Elastic constant C44, elastic constant C12 and mean nearest-neighbour distance for a set of crystals that contain scandium

Here are calculated values for 11 crystals that contain scandium, covering elastic constant C44, elastic constant C12 and mean nearest-neighbour distance, obtained with PBE using the unnamed plane-wave code.

| crystal | C44 (GPa) | C12 (GPa) | mean nearest-neighbour distance (Å) |
|---|---|---|---|
| Y2ScGaN4 (R-3m) | 73.23 | 124.19 | 2.3015 |
| Sc3InN4 (R-3m) | 101.90 | 102.55 | 2.2665 |
| ScNbInC (P6_3mc) | 75.63 | 65.05 | 2.4353 |
| ScNbC2 (R-3m) | 166.54 | 112.41 | 2.2548 |
| YScAlN3 (P3m1) | 112.89 | 126.82 | 2.2294 |
| Sc3GaO6 (R-3) | 63.66 | 130.01 | 2.0488 |
| ScSb (rock salt) | 22.79 | 23.63 | 2.9437 |
| YScPb (I4/mmm) | 29.66 | 47.43 | 3.1453 |
| KScTi2O6 (Fm-3m) | 86.26 | 100.59 | 2.0966 |
| Y3Mg4Sc (Im-3m) | 41.21 | 37.35 | 3.2528 |
| Sc2Ni3Ru3C2 (P-4m2) | 15.80 | 139.34 | 2.1373 |

There is a general tendency for the mean nearest-neighbour distance to be smaller where the elastic constant C12 is higher, with some exceptions. The trend breaks for Y2ScGaN4 relative to KScTi2O6, where a higher elastic constant C12 (124.19 GPa rather than 100.59 GPa) comes with a mean nearest-neighbour distance that is larger, namely 2.3015 Å rather than 2.0966 Å. Looking at the mean nearest-neighbour distance, the extremes are Y3Mg4Sc at 3.2528 Å and Sc3GaO6 at 2.0488 Å. Whether all of these crystals can actually be made is not something these calculations can answer, and some have so far existed only on paper.